### Calculated density, mean nearest-neighbour distance and product of resistivity and mean free path of crystals that contain beryllium

This table covers 6 crystals that contain beryllium. For each crystal it gives the density, mean nearest-neighbour distance and product of resistivity and mean free path. The values come from calculations with PBEsol, run in Quantum ESPRESSO 7.5.

| crystal | structure | density (g/cm³) | mean nearest-neighbour distance (Å) | resistivity × mean free path (×10⁻¹⁶ Ω m²) |
|---|---|---|---|---|
| BeAlCo2 | Heusler | 6.4 | 2.346 | 9.12 |
| ScBe5 | P6/mmm | 2.4 | 2.252 | 11.71 |
| ZrBe5 | P6/mmm | 3.7 | 2.240 | 19.75 |
| BeNi | CsCl type | 6.5 | 2.238 | 6.73 |
| HfBe5 | P6/mmm | 6.2 | 2.224 | 18.24 |
| BeCo | CsCl type | 6.7 | 2.221 | 4.74 |

- Among these crystals, the product of resistivity and mean free path is largest for ZrBe5 (19.75 ×10⁻¹⁶ Ω m²). It is smallest for BeCo (4.74 ×10⁻¹⁶ Ω m²).
- Crystals with a higher density mostly have a smaller product of resistivity and mean free path.
- ZrBe5 and ScBe5 go against this tendency. The density of ZrBe5 is higher, at 3.7 g/cm³ against 2.4 g/cm³. Yet its product of resistivity and mean free path is larger, at 19.75 ×10⁻¹⁶ Ω m² against 11.71 ×10⁻¹⁶ Ω m².